Take 10 crystals that contain silicon. Their volume per atom and band gap were worked out with MS2 in VASP, and that is what the table shows. Keep in mind that the mean atomic mass is fixed by the formula and isn't calculated.

```
crystal       structure  volume per atom (Å³)  band gap (eV)  mean atomic mass (u)
Hf2SiPbO8            P2                 11.23            2.4                  60.0
SiGe7              Pmm2                 22.58            0.5                  67.1
SnSiO4           P6_3mc                 22.32            3.3                  35.1
TiSi2              Fddd                 13.94            0.0                  34.7
SiGe               Ama2                 21.39            0.8                  50.4
SiSn              P-3m1                 26.84            0.0                  73.4
CoNi2RuSi8         P2/m                 13.28            0.0                  41.8
Si3Ge5               Pm                 21.77            0.7                  55.9
SiSn        zinc blende                 27.00            0.9                  73.4
CoSi              P2_13                 10.49            0.0                  43.5
```

In this table the volume per atom and the band gap don't show any clear relation to each other. For SiGe7 and SnSiO4 the volume per atom barely differs (22.58 Å³, 22.32 Å³), whereas the band gap clearly does (0.5 eV, 3.3 eV).